# Data set of work function and surface energy for films that contain gold

For 8 films that contain gold, the table reports the work function and surface energy. These are calculated values: VASP was used with r2SCAN throughout.

| crystal | crystal structure | film | work function (eV) | surface energy (J/m²) |
|---|---|---|---|---|
| Li2GaAu(110) | F-43m | 8.7 Å | 3.9 | 0.9 |
| InAg2Au(11-20) | P3m1 | 9.0 Å | 4.2 | 0.6 |
| Cu3AuSn4(10-10) | P-3m1 | 7.2 Å | 4.3 | 0.8 |
| AgAu(11-20) | WC type | 5.7 Å | 4.5 | 1.0 |
| Ag6Au7(10-11) | R-3m | 13.9 Å | 4.6 | 0.8 |
| AuW(110) | CsCl type | 4.5 Å | 5.0 | 1.2 |
| TiAu4(100) | I4/m | 6.5 Å | 5.0 | 1.6 |
| InAuO2(10-10) | R-3m | 3.8 Å | 5.8 | 1.4 |

The largest work function in the table belongs to InAuO2(10-10), at 5.8 eV. The smallest belongs to Li2GaAu(110), at 3.9 eV. The surface energy and the work function tend to go together in this table: a higher surface energy usually comes with a larger work function. Compare Li2GaAu(110) with Cu3AuSn4(10-10). Although Li2GaAu(110) has the higher surface energy (0.9 J/m², against 0.8 J/m² for Cu3AuSn4(10-10)), its work function of 3.9 eV is smaller than the 4.3 eV of Cu3AuSn4(10-10).